The table lists the maximum gap near the Fermi level and outward shift of the neighbours of 8 point defects in crystals that contain phosphorus, calculated with GFN1-xTB in tblite.

| crystal | crystal structure | defect | max. gap near the Fermi level (eV) | mean outward shift of neighbours (Å) |
|---|---|---|---|---|
| B3PN2 | Cm | B-on-P antisite (site 2 of 2), cell of 36 atoms | 2.4 | -0.18 |
| B5P4N | Cm | B vacancy (site 3 of 5), cell of 29 atoms | 1.9 | 0.10 |
| B2PN | P3m1 | N-on-P antisite, cell of 36 atoms | 1.3 | -0.23 |
| AlB4P5 | Cm | B vacancy (site 3 of 4), cell of 29 atoms | 1.2 | -0.18 |
| AlB5P3N3 | Cm | N-on-P antisite (site 2 of 3), cell of 36 atoms | 0.8 | -0.29 |
| BP | I-4m2 | P-on-B antisite, +1.6% biaxial strain in the (001) plane, cell of 32 atoms | 0.7 | 0.32 |
| B3AsP2 | Pmm2 | B vacancy (site 3 of 4), cell of 23 atoms | 0.4 | -0.17 |
| GaB3P4 | P-43m | Ga vacancy, cell of 31 atoms | 0.3 | -0.51 |

For these crystals, knowing the outward shift of the neighbours says little about the maximum gap near the Fermi level.